# Minimum optical phonon frequency, formation energy, lattice parameter c and lattice parameter b of crystals of space group Amm2 that contain arsenic: calculated values

The table below lists the minimum optical phonon frequency, formation energy, lattice parameter c and lattice parameter b of 11 crystals of space group Amm2 that contain arsenic. All values were calculated with PBE in the unnamed plane-wave code.

| crystal | min. optical phonon at Γ (cm⁻¹) | formation energy (eV/atom) | c (Å) | b (Å) |
|---|---|---|---|---|
| Ga4SbAsP2 | 48.31 | −0.29 | 11.517 | 8.13 |
| Al4SbAs2P | 57.16 | −0.40 | 11.589 | 8.21 |
| In4SbAsP2 | 36.93 | −0.17 | 12.397 | 8.75 |
| Al4SbAsP2 | 59.35 | −0.43 | 11.485 | 8.12 |
| Ga4Sb3As | 43.26 | −0.19 | 12.190 | 8.64 |
| Ga3InAs4 | 46.12 | −0.30 | 11.739 | 8.29 |
| Ga4AsP3 | 68.57 | −0.41 | 11.131 | 7.87 |
| TaNb2AsO10 | 60.12 | −2.25 | 9.244 | 7.03 |
| Al4AsP3 | 86.60 | −0.59 | 11.117 | 7.87 |
| SnAs2H5CI3 | −782.77 | 0.18 | 10.909 | 8.69 |
| Ga4Bi3As | 26.27 | −0.04 | 12.584 | 8.88 |

Among the crystals in the table, Al4AsP3 has the highest minimum optical phonon frequency, at 86.60 cm⁻¹, and SnAs2H5CI3 has the lowest minimum optical phonon frequency, at −782.77 cm⁻¹. A higher minimum optical phonon frequency is, for the most part, accompanied by a lower formation energy.

One deviation concerns Ga4SbAsP2 and Ga3InAs4. The minimum optical phonon frequency is higher for Ga4SbAsP2, at 48.31 cm⁻¹ against 46.12 cm⁻¹, but the formation energy of Ga4SbAsP2, −0.29 eV/atom, is higher than that of Ga3InAs4, −0.30 eV/atom. The crystals Al4SbAsP2 and TaNb2AsO10 are almost equal in minimum optical phonon frequency (59.35 cm⁻¹ and 60.12 cm⁻¹) but distinctly different in formation energy (−0.43 eV/atom and −2.25 eV/atom). For the crystals Al4SbAsP2 59.35 cm⁻¹, Ga4SbAsP2 48.31 cm⁻¹, In4SbAsP2 36.93 cm⁻¹, related by substitution of one element down a group of the periodic table, each step brings a decrease in the minimum optical phonon frequency. By convention, imaginary phonon frequencies are listed in the table as negative numbers. Their presence means that the crystal is unstable in the form considered.